Listed below are 11 crystals of space group I4_1/a with their elastic constant C13 and mean nearest-neighbour distance. All values were calculated with PET-OMAD-S, using UPET 0.3.1.

```json
[
  {"crystal": "ZrSiO4", "C13 (GPa)": 147.9, "mean nearest-neighbour distance (Å)": 1.7389},
  {"crystal": "SbAsO4", "C13 (GPa)": 94.2, "mean nearest-neighbour distance (Å)": 1.8458},
  {"crystal": "BiVO4", "C13 (GPa)": 93.5, "mean nearest-neighbour distance (Å)": 1.8402},
  {"crystal": "YAsO4", "C13 (GPa)": 93.0, "mean nearest-neighbour distance (Å)": 1.8321},
  {"crystal": "BiAsO4", "C13 (GPa)": 92.1, "mean nearest-neighbour distance (Å)": 1.8516},
  {"crystal": "BiSbO4", "C13 (GPa)": 78.3, "mean nearest-neighbour distance (Å)": 2.0000},
  {"crystal": "WAsSe4", "C13 (GPa)": 70.8, "mean nearest-neighbour distance (Å)": 2.5776},
  {"crystal": "WPbO4", "C13 (GPa)": 49.9, "mean nearest-neighbour distance (Å)": 1.9300},
  {"crystal": "BaWO4", "C13 (GPa)": 41.6, "mean nearest-neighbour distance (Å)": 1.9476},
  {"crystal": "WPbS4", "C13 (GPa)": 32.7, "mean nearest-neighbour distance (Å)": 2.3255},
  {"crystal": "NaIO4", "C13 (GPa)": 18.2, "mean nearest-neighbour distance (Å)": 1.9498}
]
```

Crystals with a higher elastic constant C13 mostly have a smaller mean nearest-neighbour distance. WAsSe4 and NaIO4 are an exception. The elastic constant C13 of WAsSe4, 70.8 GPa, exceeds that of NaIO4, 18.2 GPa, yet the mean nearest-neighbour distance of WAsSe4 is larger: 2.5776 Å against 1.9498 Å. The mean nearest-neighbour distance ranges from 1.7389 Å for ZrSiO4 to 2.5776 Å for WAsSe4.